Point defects in crystals that contain tungsten: defect formation energy and density of states near the Fermi level

The table below gathers 8 point defects in crystals that contain tungsten and gives their defect formation energy and density of states near the Fermi level, all calculated with PBEsol in VASP 6.6.1.

| crystal | crystal structure | defect | defect formation energy (eV) | DOS within 0.4 eV of the Fermi level (states/eV per atom) |
|---|---|---|---|---|
| RuW | WC type | Ru vacancy, cell of 35 atoms | 3.167 | 0.9 |
| WMo3 | P4/mmm | W-on-Mo antisite (next to 8 Mo), cell of 32 atoms | 0.005 | 0.6 |
| WN | wurtzite | W vacancy, cell of 35 atoms | 2.307 | 0.6 |
| W2Mo | CdI2 type | Mo vacancy, cell of 26 atoms | 3.359 | 0.5 |
| Ta2WC3 | Cmcm | W-on-Ta antisite (site 2 of 2), cell of 24 atoms | 1.706 | 0.4 |
| NbW2Si6 | C222 | Si-on-W antisite, cell of 36 atoms | 4.042 | 0.3 |
| W4Si5Ge3 | Pm | Si-on-W antisite (site 1 of 4), cell of 24 atoms | 4.149 | 0.3 |
| WB4 | Immm | W vacancy, +1.5% biaxial strain in the (001) plane, cell of 39 atoms | 4.878 | 0.2 |

Broadly speaking, a higher density of states near the Fermi level goes hand in hand with a lower defect formation energy in this table. The comparison between the Ru vacancy in RuW and the W-on-Ta antisite in Ta2WC3 breaks the pattern. The density of states near the Fermi level is 0.9 states/eV per atom for the Ru vacancy in RuW and 0.4 states/eV per atom for the W-on-Ta antisite in Ta2WC3, but the defect formation energy of the Ru vacancy in RuW, 3.167 eV, is higher than the 1.706 eV found for the W-on-Ta antisite in Ta2WC3. Each defect is neutral, and its energy is given for atoms traded with the pure elements.